Effective hole mass, heat capacity at 300 K, entropy at 298 K and c-axis thermal expansion coefficient at 300 K across crystals of two elements

Below are calculated effective hole mass, heat capacity at 300 K, entropy at 298 K and c-axis thermal expansion coefficient at 300 K for 10 crystals of two elements. Method: r2SCAN, program: VASP 6.6.1.

| crystal | hole mass (mₑ) | isobaric heat capacity at 300 K (J/(K·mol of atoms)) | entropy at 298 K (J/(K·mol of atoms)) | c-axis thermal expansion coefficient at 300 K (×10⁻⁶/K) |
|---|---|---|---|---|
| SiC (wurtzite) | 0.7 | 13 | 8.15 | 2.39 |
| SiC (P6_3mc) | 0.6 | 13 | 8.13 | 2.39 |
| BeO (P4_2/mnm) | 1.2 | 13 | 7.24 | 3.36 |
| GaN (wurtzite) | 0.4 | 18 | 16.02 | 3.50 |
| AlAs (wurtzite) | 0.3 | 22 | 26.66 | 4.09 |
| SiGe (P-3m1) | 0.2 | 22 | 24.82 | 4.41 |
| SiGe (P-6m2) | 0.2 | 21 | 24.76 | 4.53 |
| InP (wurtzite) | 0.2 | 23 | 31.77 | 4.60 |
| GaP (wurtzite) | 0.3 | 22 | 25.56 | 5.12 |
| TiO2 (I4_1/amd) | 1.5 | 18 | 16.56 | 7.02 |

As a rule, though with exceptions, the heat capacity at 300 K is higher where the c-axis thermal expansion coefficient at 300 K is larger. This does not hold for TiO2 and AlAs, though: the c-axis thermal expansion coefficient at 300 K of TiO2 is larger (7.02 ×10⁻⁶/K compared with 4.09 ×10⁻⁶/K), yet its heat capacity at 300 K is lower than that of AlAs (18 J/(K·mol of atoms) compared with 22 J/(K·mol of atoms)). Mean c-axis thermal expansion coefficient at 300 K: 3.43 ×10⁻⁶/K for the 4 crystals that contain silicon, 4.62 ×10⁻⁶/K for all others.